### Minimum direct gaps, calculated for crystals that contain silicon

The table gives minimum direct gaps for 12 crystals that contain silicon, calculated with B3LYP in VASP. Relaxation of the structures was done earlier, with r2SCAN. The mean atomic mass column follows directly from each formula.

```
crystal     structure  mean atomic mass (u)  minimum direct gap (eV)
SiTe2           I-42d                  94.4                      2.7
WSi2           P6_222                  80.0                      1.6
Zn2SiGeAs4         Pc                  66.4                      1.9
CoSi            P2_13                  43.5                      0.5
HfTi2SiO8        Pmmm                  35.9                      3.1
SnSiO4           P2_1                  35.1                      5.2
Si2SnO6          C2/c                  30.1                      5.5
SiGeO4           P2_1                  27.5                      6.7
Si2GeO6          C2/c                  25.0                      6.1
Sc2Si2O7         C2/m                  23.5                      6.7
TiSi2O6          C2/c                  22.2                      5.4
TiSi3O8          Pmmm                  21.7                      3.0
```

Crystals with a larger minimum direct gap mostly have a lower mean atomic mass. An exception is Si2SnO6. Its minimum direct gap, 5.5 eV, is larger than that of TiSi3O8, 3.0 eV, but its mean atomic mass, 30.1 u, is higher than the 21.7 u of TiSi3O8.

The tendency likewise fails for SiTe2 against CoSi: a larger minimum direct gap (2.7 eV against 0.5 eV) goes with a higher mean atomic mass (94.4 u against 43.5 u). For the 8 crystals that contain oxygen, the minimum direct gap averages 5.2 eV. The remaining crystals average 1.7 eV.